**Calculated electron affinity, ionisation energy and minimum direct gap of films with (110) faces**

Listed below are 6 films with (110) faces with their electron affinity, ionisation energy and minimum direct gap, all calculated with vdW-DF2 using SIESTA 5.4.2. The crystal structures had been relaxed beforehand with a different method, PBEsol.

```
crystal        crystal structure             film  electron affinity (eV)  ionisation energy (eV)  minimum direct gap (eV)
GaAgSe2(110)               I-42d            4.2 Å                   3.997                   6.187                     2.38
GaInP2(110)                I-42d            4.0 Å                   3.784                   5.625                     2.08
In2Ge2O7(110)               C2/m            5.2 Å                   6.152                   7.565                     1.52
InP(110)             zinc blende            8.3 Å                   4.073                   5.410                     1.34
PbTe(110)              rock salt            4.6 Å                   3.703                   4.739                     1.19
Sn(110)                     Ia-3  5.6 Å, H-capped                   4.104                   4.998                     0.95
```

A higher ionisation energy mostly goes with a larger minimum direct gap in this table. In2Ge2O7(110) and GaAgSe2(110) are one exception to this tendency: In2Ge2O7(110) has the higher ionisation energy (7.565 eV against 6.187 eV), yet its minimum direct gap is smaller (1.52 eV against 2.38 eV). The largest minimum direct gap in the table belongs to GaAgSe2(110), at 2.38 eV, and the smallest to Sn(110), at 0.95 eV.